### Results for point defects in crystals that contain oxygen: maximum atomic spin moment and maximum gap near the Fermi level

The table lists the calculated maximum atomic spin moment and maximum gap near the Fermi level of 15 point defects in crystals that contain oxygen. All values were obtained with PBE in VASP 6.6.1.

| crystal | crystal structure | defect | max. spin moment of an atom (μB) | max. gap near the Fermi level (eV) |
|---|---|---|---|---|
| Al2O3 | R-3 | Cd-doped, cell of 40 atoms | 0.10 | 4.70 |
| HfGeO4 | I4_1/a | 12.5% Al | 0.09 | 4.05 |
| Al3GaO6 | Cm | Zn-doped, cell of 40 atoms | 0.10 | 3.69 |
| LaYO3 | P-3m1 | Ba-doped, cell of 30 atoms | 0.13 | 3.67 |
| HfO2 | P2_1/c | Bi-doped, cell of 24 atoms | 0.19 | 3.21 |
| Y2O3 | C2/m | N-doped, cell of 30 atoms | 0.48 | 2.98 |
| MgGeO3 | C2/c | 12.5% Li | 0.22 | 2.49 |
| HfSiO4 | I4_1/amd | P-doped, cell of 36 atoms | 0.35 | 2.22 |
| Y2TaNbO8 | C2 | Nb interstitial, cell of 25 atoms | 0.32 | 2.19 |
| MgTiO3 | R-3 | Sb-doped, cell of 40 atoms | 0.17 | 1.87 |
| NaCuO2 | C2/m | 16.7% F | 0.26 | 1.72 |
| MgZn3O4 | Pm-3m | Zn vacancy, cell of 31 atoms | 0.12 | 1.19 |
| Mg3ZnO4 | P3m1 | Au-doped, cell of 32 atoms | 0.35 | 1.01 |
| BiFeO3 | R3c | Fe-on-Bi antisite, cell of 30 atoms | 3.88 | 0.65 |
| WO3 | P4/nmm | N-doped, cell of 32 atoms | 0.37 | 0.30 |

With 4.70 eV, Cd-doped Al2O3 has the largest maximum gap near the Fermi level of all crystals in the table, whereas the maximum gap near the Fermi level of N-doped WO3 is smallest, at 0.30 eV. Where the maximum gap near the Fermi level is larger, the maximum atomic spin moment is mostly smaller. Counter to this tendency, the maximum atomic spin moment of N-doped Y2O3 (0.48 μB) is larger than that of the Zn vacancy in MgZn3O4 (0.12 μB), even though the maximum gap near the Fermi level of N-doped Y2O3 is larger (2.98 eV vs 1.19 eV).